Below are 19 crystals that contain tin with their band gaps. The values come from calculations with HSE06@PBE, run in GPAW 26.7.0. All calculations start from structures relaxed with r2SCAN+rVV10. The mean atomic mass is not a calculated result. It follows from the formula.

| crystal | band gap (eV) | mean atomic mass (u) |
|---|---|---|
| SnPbTe2 (Amm2) | 0.5 | 145.28 |
| HfPt2SnSe8 (P2/m) | 0.8 | 109.93 |
| PtSnSe2S2 (Pm) | 1.2 | 89.31 |
| TaSn2BiO6 (Pmm2) | 2.5 | 72.33 |
| SnBiSbTe4 (C2/m) | 0.6 | 137.12 |
| SnSe (Pnma) | 1.0 | 98.84 |
| SnO (Cmce) | 2.1 | 67.35 |
| Sn2TeSe (P2_1/m) | 0.9 | 111.00 |
| PtSn2Se3S3 (Cm) | 1.6 | 85.07 |
| HfPt2SnS8 (P2/m) | 1.5 | 78.65 |
| NbSn2BiO6 (R3) | 2.8 | 63.53 |
| MgSnTeS (R3m) | 0.5 | 75.67 |
| PbSnS2 (Amm2) | 1.0 | 97.51 |
| MgSnS2 (P4/nmm) | 1.0 | 51.78 |
| TaSn2SbO6 (Pmm2) | 1.8 | 63.61 |
| Ge3SnTeSe3 (Pm) | 0.9 | 87.64 |
| SnPbSe2 (Amm2) | 0.8 | 120.96 |
| HfSnO3 (R-3) | 3.0 | 69.04 |
| SnSeS (P6_3mc) | 1.4 | 76.58 |

A higher mean atomic mass goes with a smaller band gap in most cases here. This does not hold for SnSe and MgSnTeS. SnSe has the higher mean atomic mass of the two, 98.84 u against 75.67 u. Its band gap of 1.0 eV is larger than the 0.5 eV of MgSnTeS.

TaSn2BiO6 and MgSnS2 likewise do not follow the tendency. With 72.33 u, the mean atomic mass of TaSn2BiO6 is higher than the 51.78 u of MgSnS2. Its band gap of 2.5 eV is nonetheless larger than 1.0 eV. Crystals that contain oxygen, 5 of them, have a mean band gap of 2.4 eV. The remaining ones have a mean of 1.0 eV.